Computed density, formation energy and transverse speed of sound for crystals that contain actinium

The following table contains calculated density, formation energy and transverse speed of sound for 6 crystals that contain actinium. The calculations were done with r2SCAN in the unnamed plane-wave code.

| crystal | structure | density (g/cm³) | formation energy (eV/atom) | transverse speed of sound (km/s) |
|---|---|---|---|---|
| Ac3La | Cu3Au type | 7.76 | 0.015 | 1.111 |
| AcLa7 | Fm-3m | 6.58 | 0.006 | 1.330 |
| Ac2ZnHg | Heusler | 9.51 | -0.397 | 1.545 |
| Ac2ZnPb | Heusler | 9.06 | -0.441 | 1.371 |
| Ac2ZnGe | Heusler | 8.30 | -0.463 | 1.641 |
| Ac2ZnSn | Heusler | 8.18 | -0.492 | 1.491 |

The transverse speed of sound and the formation energy mostly move in opposite directions in this table: a higher transverse speed of sound usually goes with a lower formation energy. For Ac2ZnHg and Ac2ZnPb, the trend is reversed: Ac2ZnHg has the higher transverse speed of sound of the two (1.545 km/s and 1.371 km/s), but the formation energy of Ac2ZnHg (-0.397 eV/atom) is higher than that of Ac2ZnPb (-0.441 eV/atom). The transverse speed of sound falls steadily as one element is replaced by the next heavier member of its group (Ac2ZnGe 1.641 km/s, Ac2ZnSn 1.491 km/s, Ac2ZnPb 1.371 km/s).